### Results for crystals that contain chlorine: net spin moments per atom

Listed below are 8 crystals that contain chlorine with their net spin moments per atom, as obtained from HSE06 calculations in the unnamed plane-wave code. The geometries are those obtained from an earlier relaxation with PBE. No calculation is required for the mean atomic mass, which is fixed by the formula.

| crystal | structure | net moment per atom (μB) | mean atomic mass (u) |
|---|---|---|---|
| Mn2SbCl | P-6m2 | 0.000 | 67 |
| Cs2CoNiCl6 | P-3m1 | 0.500 | 60 |
| La2Mn2N3Cl3 | P-6m2 | 0.800 | 54 |
| Mn2In2N3Cl3 | P-6m2 | 0.725 | 49 |
| Mn2PCl | P-6m2 | 0.000 | 44 |
| Y2Mn2N3Cl3 | P-6m2 | 0.746 | 44 |
| Sc2Mn2N3Cl3 | P-6m2 | 0.722 | 35 |
| NaLi5MnCl8 | Immm | 0.333 | 26 |

When the crystals are ordered by net spin moment per atom, the values of the mean atomic mass show no clear trend. When one element is exchanged for the next heavier member of its group, as in Sc2Mn2N3Cl3 0.722 μB, Y2Mn2N3Cl3 0.746 μB, La2Mn2N3Cl3 0.800 μB, the net spin moment per atom rises each time.